**Table of refractive index, transverse speed of sound and longitudinal speed of sound for crystals with the cubic perovskite structure that contain oxygen**

Below are the refractive index, transverse speed of sound and longitudinal speed of sound of 7 crystals with the cubic perovskite structure that contain oxygen. These were computed, not measured. We used r2SCAN as run in the unnamed plane-wave code.

```
crystal,long-wavelength refractive index,transverse speed of sound (km/s),longitudinal speed of sound (km/s)
CaTiO3,2.362,5.43,9.41
SrTiO3,2.374,4.89,8.30
BaTiO3,2.458,4.42,7.47
KTaO3,2.216,4.39,7.46
BaZrO3,2.117,4.03,6.94
BaSnO3,2.085,3.79,6.42
PbTiO3,2.754,3.53,6.32
```

We looked for a link between longitudinal speed of sound and refractive index. The table showed none that was clear. The mean refractive index was 2.487 for the 4 crystals that contain titanium. It was 2.139 for all other crystals.